## Calculated band gaps of crystals of space group R-3c

Using GPAW with local orbitals, I obtained the band gaps of 8 crystals of space group R-3c at the PBEsol level. These calculated values are listed in the table. The crystal structures were relaxed beforehand with r2SCAN. The mean atomic mass follows from the formula and does not depend on the calculations.

```json
[
  {"crystal": "Fe2S3", "band gap (eV)": 0.00, "mean atomic mass (u)": 42},
  {"crystal": "TlPbBr3", "band gap (eV)": 2.30, "mean atomic mass (u)": 130},
  {"crystal": "SeO3", "band gap (eV)": 0.78, "mean atomic mass (u)": 32},
  {"crystal": "WO3", "band gap (eV)": 0.77, "mean atomic mass (u)": 58},
  {"crystal": "Fe2Se3", "band gap (eV)": 0.00, "mean atomic mass (u)": 70},
  {"crystal": "TeO3", "band gap (eV)": 1.29, "mean atomic mass (u)": 44},
  {"crystal": "SO3", "band gap (eV)": 1.77, "mean atomic mass (u)": 20},
  {"crystal": "Fe2O3", "band gap (eV)": 0.00, "mean atomic mass (u)": 32}
]
```

I see no systematic connection between the band gap and the mean atomic mass in these data. Of the crystals in the table, 3 contain iron. Their band gap averages 0.00 eV, against 1.38 eV for all others.